I calculated the volume per atom and density of states near the Fermi level of 17 crystals of space group P4/mmm with LDA, running SIESTA 5.4.2, and set out the values in the table below. Measured volumes are usually slightly larger than those obtained with LDA, so the densities given here are likely slightly too high.

| crystal | volume per atom (Å³) | DOS within 0.2 eV of the Fermi level (states/eV per atom) |
|---|---|---|
| Nb3In | 18.0 | 0.616 |
| InHgO | 17.8 | 0.338 |
| Sc2ZnSi | 16.9 | 0.644 |
| NaInO | 15.8 | 0.211 |
| ScHfCu2 | 15.7 | 1.064 |
| ZnCdPt2 | 14.9 | 0.218 |
| TaAlPt2 | 14.7 | 0.623 |
| RuW | 14.4 | 0.947 |
| NbV3 | 13.9 | 1.699 |
| NiRuSi4 | 13.7 | 0.349 |
| BaNb2PbO6 | 13.2 | 0.286 |
| LiInO | 12.8 | 0.149 |
| NiPt | 12.5 | 1.779 |
| Al4CoNi2Ag | 12.2 | 0.489 |
| CoWSi2 | 12.1 | 0.635 |
| Mn6SiSnC2 | 10.6 | 0.725 |
| TiNbC2 | 10.4 | 0.314 |

The density of states near the Fermi level ranges from 0.149 states/eV per atom for LiInO to 1.779 states/eV per atom for NiPt. I can see no clear relation between volume per atom and density of states near the Fermi level in this table. I find NaInO and ScHfCu2 almost equal in volume per atom (15.8 Å³ and 15.7 Å³), yet far apart in density of states near the Fermi level (0.211 states/eV per atom and 1.064 states/eV per atom). Averaged over the 4 crystals that contain oxygen, the density of states near the Fermi level is 0.246 states/eV per atom. For the remaining crystals the mean is 0.777 states/eV per atom.